This data set lists the Fermi velocity, shear modulus and linear thermal expansion coefficient at 300 K of 10 crystals of two elements. All values were calculated with PBEsol in Quantum ESPRESSO 7.5.

```
crystal,mean Fermi velocity (×10⁵ m/s),shear modulus (GPa),linear thermal expansion at 300 K (×10⁻⁶/K)
IrSn2 (fluorite),7.65,37,10
InPd3 (Cu3Au type),3.52,49,12
TaRh3 (Cu3Au type),5.34,172,7
ZrSi (Cmcm),5.00,98,7
WP (WC type),6.89,151,5
SiPb2 (fluorite),7.96,6,14
Al3Cu (Cu3Au type),12.81,40,21
CaCd (CsCl type),7.10,21,21
TiN (zinc blende),5.10,85,3
WMo (CsCl type),6.44,145,5
```

Across the set, shear modulus ranges from 6 GPa for SiPb2 to 172 GPa for TaRh3. In most cases, the entries with a larger linear thermal expansion coefficient at 300 K are those with a lower shear modulus. The trend does not hold for TaRh3 and TiN. Although TaRh3 has the larger linear thermal expansion coefficient at 300 K of the two (7 ×10⁻⁶/K versus 3 ×10⁻⁶/K), its shear modulus of 172 GPa is higher than that of TiN (85 GPa).